### Effective hole mass, effective electron mass and volume per atom of selected crystals that contain arsenic

Calculated values of effective hole mass, effective electron mass and volume per atom are tabulated for 8 crystals that contain arsenic. The method is PBE+D3(BJ) and the program CP2K.

\begin{tabular}{lrrrr}
\hline
crystal & structure & hole mass (mₑ) & electron mass (mₑ) & volume per atom (Å³) \\
\hline
Ga4As3P & Cm & 0.097 & 0.041 & 22.28 \\
AlGa2As3 & C222 & 0.126 & 0.055 & 23.02 \\
Mg3SbAs & C2/m & 0.160 & 0.224 & 23.60 \\
Al2GaAs3 & I-4m2 & 0.184 & 0.094 & 22.90 \\
Al5Sb3As2 & I-4m2 & 0.194 & 0.153 & 26.59 \\
Al3InAs2P2 & Pm & 0.227 & 0.330 & 22.81 \\
Al2SbAs & P3m1 & 0.233 & 0.107 & 25.98 \\
CsAsH2O4 & P2\_1 & 5.873 & 0.589 & 16.51 \\
\hline
\end{tabular}

Across this table, the effective electron mass gives no clear guide to the volume per atom. At 26.59 Å³, the volume per atom of Al5Sb3As2 is the largest in the table. That of CsAsH2O4, 16.51 Å³, is the smallest.